Tabulated electron affinity, minimum direct gap and ionisation energy of films that contain aluminium

The table below lists the electron affinity, minimum direct gap and ionisation energy of 12 films that contain aluminium, calculated with RPBE in VASP 6.6.1. The geometries had been optimized with PBEsol prior to the calculations reported here.

```
crystal           crystal structure    film  electron affinity (eV)  minimum direct gap (eV)  ionisation energy (eV)
TaAlO4(010)                    C2/c   5.0 Å                     3.3                      3.5                    6.57
AlIn2P2N(11-20)                P3m1   3.8 Å                     3.6                      1.9                    5.47
Al3Ga2Sb5(100)                   C2  19.4 Å                     3.9                      0.6                    4.48
AlAs(110)               zinc blende  18.1 Å                     4.3                      1.6                    5.26
AlBSbAs(11-20)                  R3m   3.8 Å                     3.9                      1.4                    5.19
AlGaBi2(11-20)                 P3m1   4.5 Å                     3.4                      1.2                    4.60
Al2InAsP2(11-20)               P3m1   4.0 Å                     3.6                      2.2                    5.61
AlN(10-10)                 wurtzite  13.5 Å                     2.8                      2.8                    5.51
Al2AsP(11-20)                   R3m   3.9 Å                     3.6                      2.3                    5.75
AlCuO2(11-20)              P6_3/mmc   7.1 Å                     2.8                      1.6                    4.41
Al4SiO8(001)                   C2/m   7.4 Å                     3.9                      2.5                    6.40
ScAlN2(10-10)                  R-3m   5.3 Å                     3.9                      0.6                    4.34
```

Of the crystals in the table, 3 contain oxygen. Their mean minimum direct gap is 2.5 eV, against 1.6 eV for the others. The minimum direct gap and the ionisation energy tend to rise together: where the minimum direct gap is larger, the ionisation energy is mostly higher too. The trend does not hold for AlN(10-10) and Al2AsP(11-20). Although the minimum direct gap of AlN(10-10) is larger, at 2.8 eV compared with 2.3 eV, its ionisation energy is lower: 5.51 eV against 5.75 eV.